Record of ionisation energy, electron affinity and band gap for films that contain oxygen

Runs in SIESTA 5.4.2 with PBE gave the ionisation energy, electron affinity and band gap of the 11 films that contain oxygen listed in the table. The crystal structures had been relaxed with PBEsol before these calculations.

```
crystal,crystal structure,film,ionisation energy (eV),electron affinity (eV),band gap (eV)
TiWO5(100),Pmn2_1,5.7 Å,6.75,5.152,1.60
GeSnO4(010),P2_1/c,7.4 Å,7.30,6.305,1.00
Sr2HfTiO6(100),I4/m,11.2 Å,5.99,2.938,3.05
CaMgO2(10-10),R-3m,3.7 Å,3.98,1.169,2.81
LuTaO4(010),P2/c,10.8 Å,7.50,3.412,4.09
TiO2(110),C2/m,7.1 Å,7.23,4.377,2.85
La2O3(0001),P-3m1,6.0 Å,5.41,1.298,4.11
Ti3O5(001),Cmcm,5.0 Å,4.59,3.760,0.83
MgO(110),rock salt,8.9 Å,4.36,2.252,2.11
GaInO3(10-10),P6_3/mmc,8.6 Å,6.04,4.829,1.21
MgTi2SnO6(0001),–,"9 Å, Sn at the surface",5.64,2.767,2.88
```

In most cases, a crystal with a higher ionisation energy also showed a larger electron affinity. One case ran the other way: LuTaO4(010), with the higher ionisation energy (7.50 eV against 6.75 eV for TiWO5(100)), had an electron affinity of 3.412 eV, smaller than the 5.152 eV of TiWO5(100). Sr2HfTiO6(100) and Ti3O5(001) also went against the trend. Sr2HfTiO6(100) had the higher ionisation energy of the two (5.99 eV against 4.59 eV), but its electron affinity was smaller, at 2.938 eV against 3.760 eV for Ti3O5(001).